## Data on crystals with the antifluorite structure: elastic constant C11, Young's modulus and elastic constant C44

The table below gives the elastic constant C11, Young's modulus and elastic constant C44 of 13 crystals with the antifluorite structure, calculated with PBEsol in VASP 6.6.1.

```
crystal  C11 (GPa)  Young's modulus (GPa)  C44 (GPa)
Ir2P        632.53                    282       54.4
Rh2Sb       269.11                    155       52.2
Ca2Pb        62.54                     50       18.2
Cu2Ge       131.65                     58       29.2
Mg2Cu        79.52                     38        9.7
Ga2Pd       125.88                     53       24.1
K2O          67.43                     37        8.9
Zn2C        310.65                    211       64.6
Al2Cu       170.55                    149       65.4
Rh2Bi       204.33                    105       38.8
Be2B        268.70                    272      132.8
In2Cu       111.97                     84       32.8
Ca2Ge        83.11                     61       20.0
```

On the whole, a higher Young's modulus goes with a higher elastic constant C11. The tendency does not hold for In2Cu and Cu2Ge. Here the crystal with the higher Young's modulus, In2Cu (84 GPa against 58 GPa), has the lower elastic constant C11 (111.97 GPa against 131.65 GPa).